Data for crystals that contain aluminium: mean nearest-neighbour distances

In the table below, 11 crystals that contain aluminium are listed together with their mean nearest-neighbour distances, which were calculated with MACE-MPA-0+D3(BJ) using MACE 0.3.16. The mean atomic mass is included for reference. It is obtained from the formula, not from the calculations.

| crystal | structure | mean atomic mass (u) | mean nearest-neighbour distance (Å) |
|---|---|---|---|
| Al2GaSb3 | P3m1 | 81.49 | 2.65 |
| AlSb | zinc blende | 74.37 | 2.66 |
| Al2GaSbAs2 | Cm | 65.88 | 2.48 |
| ScAlBi2O6 | R3m | 58.59 | 2.00 |
| Ba2TaAlO6 | P4/mmm | 57.86 | 2.15 |
| Al6Sb2As3P | Cm | 55.10 | 2.44 |
| TaAlO4 | I-4m2 | 45.32 | 1.94 |
| AlGa3P4 | R3m | 45.01 | 2.36 |
| LaTiAlSnO6 | F-43m | 42.85 | 2.07 |
| AlAgO2 | R-3m | 41.71 | 1.98 |
| AlInCu2O4 | Pnnm | 41.61 | 1.90 |

A larger mean nearest-neighbour distance tends to go with a higher mean atomic mass in this table. AlGa3P4 and ScAlBi2O6 run against this tendency. Although AlGa3P4 has the larger mean nearest-neighbour distance (2.36 Å, compared with 2.00 Å for ScAlBi2O6), its mean atomic mass of 45.01 u is lower than the 58.59 u of ScAlBi2O6. AlSb is found to have the largest mean nearest-neighbour distance in the table (2.66 Å), while AlInCu2O4 has the smallest (1.90 Å). Although the mean nearest-neighbour distance of ScAlBi2O6 (2.00 Å) is close to that of AlAgO2 (1.98 Å), their mean atomic mass differs clearly: 58.59 u against 41.71 u.